Computed band gap and electron affinity of films with (100) faces

The table below collects the band gap and electron affinity of 14 films with (100) faces, all of which were calculated at the revPBE level with SIESTA. The geometries entering these calculations stem from an earlier relaxation with PBE.

| crystal | crystal structure | film | band gap (eV) | electron affinity (eV) |
|---|---|---|---|---|
| SrZrTiPbO6(100) | I-4 | 5.7 Å | 3.3 | 1.31 |
| HfO2(100) | P4_2/nmc | 3.6 Å | 4.0 | 1.98 |
| ZrHfO4(100) | I-4m2 | 8.0 Å | 3.9 | 2.58 |
| ZrO2(100) | Pca2_1 | 8.0 Å | 3.7 | 3.02 |
| Zn2CdSeS2(100) | Imm2 | 6.0 Å | 2.2 | 3.35 |
| Al2GaAs3(100) | I-4m2 | 4.1 Å | 1.9 | 3.38 |
| Ga5Sb4As(100) | I-4m2 | 4.3 Å | 0.9 | 3.77 |
| NbAlO4(100) | C2/m | 5.8 Å | 3.5 | 3.84 |
| Mn2HgS3(100) | Imm2 | 4.1 Å | 0.5 | 3.88 |
| SiGeN2O(100) | P2_1 | 4.8 Å | 2.7 | 4.02 |
| AlGaO3(100) | C2/m | 20.9 Å | 2.7 | 4.10 |
| ZnSiO3(100) | C2/m | 5.0 Å | 2.2 | 4.15 |
| TaVO5(100) | Pmn2_1 | 5.6 Å | 1.5 | 4.49 |
| Al4GaAs2P3(100) | Imm2 | 5.9 Å | 0.4 | 4.86 |

- The band gap spans the range from 0.4 eV for Al4GaAs2P3(100) to 4.0 eV for HfO2(100).
- Taken together, the entries show the electron affinity falling as the band gap grows in most cases, so that a larger band gap mostly goes with a smaller electron affinity.
- One departure from the trend concerns AlGaO3(100) and Ga5Sb4As(100). Although the band gap of AlGaO3(100) is larger, at 2.7 eV compared with 0.9 eV, its electron affinity is larger, 4.10 eV against 3.77 eV.
- For the 9 crystals that contain oxygen, the mean band gap comes to 3.1 eV, and for the remaining crystals to 1.2 eV.